**Exercise: mean nearest-neighbour distance, density of states near the Fermi level and formation energy for a set of crystals that contain sulfur**

For this exercise we take 6 crystals that contain sulfur and tabulate their mean nearest-neighbour distance, density of states near the Fermi level and formation energy. Every value was calculated with r2SCAN, using VASP 6.6.1.

<table>
<tr><th>crystal</th><th>structure</th><th>mean nearest-neighbour distance (Å)</th><th>DOS within 0.2 eV of the Fermi level (states/eV per atom)</th><th>formation energy (eV/atom)</th></tr>
<tr><td>CdSn4Te3S2</td><td>I4mm</td><td>2.8574</td><td>0.147</td><td>-0.3094</td></tr>
<tr><td>LuPb2AsS6</td><td>P4/mmm</td><td>2.5982</td><td>0.697</td><td>-0.4602</td></tr>
<tr><td>InS</td><td>NiAs type</td><td>2.8319</td><td>0.318</td><td>-0.4868</td></tr>
<tr><td>BaPdS2O</td><td>Cmcm</td><td>2.2837</td><td>0.444</td><td>-1.2125</td></tr>
<tr><td>Zr2CS</td><td>P6_3/mmc</td><td>2.4183</td><td>0.198</td><td>-1.5942</td></tr>
<tr><td>Sr2PdS3</td><td>Immm</td><td>2.5726</td><td>0.286</td><td>-1.7033</td></tr>
</table>

The formation energy and the mean nearest-neighbour distance broadly rise together: the crystals with a higher formation energy are, for the most part, those with a larger mean nearest-neighbour distance. Compare BaPdS2O with Sr2PdS3. The formation energy of BaPdS2O is higher (-1.2125 eV/atom against -1.7033 eV/atom), while its mean nearest-neighbour distance is smaller (2.2837 Å against 2.5726 Å).